The table below lists the change in volume per atom and distance to the site's neighbours of 8 iron-doped crystals, all calculated with EAM in LAMMPS 22 Jul 2025.

| crystal | crystal structure | defect | change in volume (%) | mean distance to neighbours (Å) |
|---|---|---|---|---|
| TaCo2 | cubic Laves | Fe-doped, cell of 24 atoms | −0.003 | 2.395 |
| CoNi2 | I4/mmm | Fe-doped, cell of 27 atoms | 0.093 | 2.495 |
| Ni3Pt | Cu3Au type | Fe-doped, cell of 32 atoms | 0.112 | 2.531 |
| NiCu6Pt | P4/mmm | Fe-doped, cell of 32 atoms | −0.170 | 2.533 |
| AgPt3 | Cu3Au type | Fe-doped, cell of 32 atoms | −0.937 | 2.714 |
| Pd | fcc | Fe-doped, cell of 27 atoms | −0.739 | 2.723 |
| MgAuPd6 | P4/mmm | Fe-doped, cell of 32 atoms | −0.628 | 2.734 |
| Au | fcc | Fe-doped, cell of 27 atoms | −1.345 | 2.835 |

The distance to the site's neighbours ranges from 2.395 Å for Fe-doped TaCo2 up to 2.835 Å for Fe-doped Au. The distance to the site's neighbours and the change in volume per atom tend to move in opposite directions: where the distance to the site's neighbours is larger, the change in volume per atom is mostly smaller. Fe-doped Ni3Pt and Fe-doped TaCo2 go against this: Fe-doped Ni3Pt has the larger distance to the site's neighbours of the two (2.531 Å against 2.395 Å), yet its change in volume per atom is larger (0.112 % against −0.003 %). Among the 3 crystals that contain nickel, the distance to the site's neighbours averages 2.520 Å, whereas the others give a mean of 2.680 Å.